The effective hole mass and lattice parameter c of crystals of space group Cc that contain sulfur from calculation

The following table gives 8 crystals of space group Cc that contain sulfur together with their effective hole mass and lattice parameter c, as obtained from r2SCAN calculations run in VASP. The mean atomic mass was not obtained from the calculations but simply worked out from each formula.

```
crystal   hole mass (mₑ)  c (Å)  mean atomic mass (u)
AlCuSeS            0.598  6.580                    50
AlAgSeS            0.610  6.674                    61
In2S3              0.810  7.409                    65
CdAgAsS3           1.130  7.774                    65
AgHgAsS3           0.992  7.845                    80
AlAuSeS            0.441  6.390                    84
AgHgSbS3           0.765  7.927                    88
AgHgBiS3           0.808  7.544                   102
```

The effective hole mass follows the lattice parameter c fairly well here. In most pairs of crystals, the one with the larger lattice parameter c also has the larger effective hole mass. Not every pair follows this pattern. Compare AgHgSbS3 and In2S3: AgHgSbS3 has the larger lattice parameter c, 7.927 Å to 7.409 Å, and still its effective hole mass, 0.765 mₑ, is smaller than the 0.810 mₑ of In2S3.